For 13 crystals that contain manganese, the volume per atom and density of states near the Fermi level were calculated with PBEsol in VASP 6.6.1. The results are listed in the table below.

```
crystal	structure	volume per atom (Å³)	DOS within 0.2 eV of the Fermi level (states/eV per atom)
MnHgSeS	P3m1	24.9	0.1
MnZnS2	P-6m2	19.4	0.2
NbMnAs2	P-3m1	15.8	0.6
La2VMnS6	Fm-3m	19.2	0.6
Mn2NCl	P-4m2	14.2	0.7
Mn5Ni4Pt	P4/mmm	12.3	0.7
Hf2MnNi	P4/mmm	15.2	0.7
Mn3FeTe4	P-3m1	19.8	0.8
MnIr	CsCl type	13.5	0.9
V3Mn3Sn2	Amm2	14.2	0.9
Mn4AlPd2Bi	Cm	15.1	0.9
Mn3Si	Cu3Au type	11.1	1.0
TiVMnCu	P4mm	12.6	1.1
```

The volume per atom ranges from 11.1 Å³ for Mn3Si to 24.9 Å³ for MnHgSeS. In most of the table, where the volume per atom is larger, the density of states near the Fermi level is lower. The tendency does not hold for Mn4AlPd2Bi and Mn5Ni4Pt. The volume per atom of Mn4AlPd2Bi, 15.1 Å³, is larger than that of Mn5Ni4Pt, 12.3 Å³, but its density of states near the Fermi level, 0.9 states/eV per atom, is higher than the 0.7 states/eV per atom of Mn5Ni4Pt. Another exception is Mn3FeTe4. Its volume per atom of 19.8 Å³ is larger than the 15.8 Å³ of NbMnAs2, yet its density of states near the Fermi level, 0.8 states/eV per atom, is higher than that of NbMnAs2 (0.6 states/eV per atom). Among the 3 crystals that contain sulfur, the volume per atom averages 21.2 Å³, and among the others it averages 14.4 Å³.